The volume per atom, band gap and density listed here for 7 crystals with the half-Heusler structure are calculated values. We obtained them with rev-vdW-DF2 in VASP.

```
crystal  volume per atom (Å³)  band gap (eV)  density (g/cm³)
InNiSb                 20.413            0.0             8.01
ZnNiSb                 17.314            0.0             7.86
InAuPd                 20.948            0.0            11.05
ScNiSb                 18.734            0.2             6.66
ScPdSb                 21.232            0.3             7.12
ScPtSb                 21.417            0.6             9.35
HfPtSi                 18.674            1.3            11.91
```

ScPtSb has the largest volume per atom in the table, at 21.417 Å³. The smallest volume per atom belongs to ZnNiSb, at 17.314 Å³. Sorting by volume per atom does not put the crystals in any recognisable order of band gap. Moving one element down a group of the periodic table while keeping the rest fixed gives ScNiSb 18.734 Å³, ScPdSb 21.232 Å³, ScPtSb 21.417 Å³. The volume per atom grows at every step.